**On the density and volume per atom of crystals that contain caesium**

This table collects calculated values of density and volume per atom for 8 crystals that contain caesium. The calculations used PBE as implemented in VASP. The mean atomic mass is not a result of the calculations. It follows directly from the formula.

| crystal | density (g/cm³) | volume per atom (Å³) | mean atomic mass (u) |
|---|---|---|---|
| CsH4 (P6/mmm) | 4.05 | 11.2 | 27.39 |
| CsSe (P6_3mc) | 3.57 | 49.3 | 105.94 |
| CsAs2 (P6/mmm) | 4.50 | 34.8 | 94.25 |
| Cs3Sb4Se (Pm-3m) | 4.29 | 46.7 | 120.59 |
| CsCo3 (Cu3Au type) | 7.89 | 16.3 | 77.43 |
| Cs4Ti (P6/mmm) | 2.14 | 89.8 | 115.90 |
| CsBa3 (Fm-3m) | 3.17 | 71.4 | 136.22 |
| CsRb3Tb (R-3m) | 1.82 | 100.2 | 109.65 |

The density ranges from 1.82 g/cm³ for CsRb3Tb to 7.89 g/cm³ for CsCo3. As a rule, a higher density goes with a smaller volume per atom, though the rule need not hold for every pair. Compare CsAs2 with CsH4. The density is 4.50 g/cm³ for CsAs2 and 4.05 g/cm³ for CsH4. The volume per atom, however, is 34.8 Å³ for CsAs2 and 11.2 Å³ for CsH4, so it is larger for CsAs2. The higher density of CsAs2 compared with CsH4 comes from its heavier atoms. Their mean mass is 94.25 u, against 27.39 u for CsH4. This outweighs the larger volume per atom of CsAs2.

Measured volumes are usually slightly smaller than those from PBE. Measured densities are correspondingly slightly higher.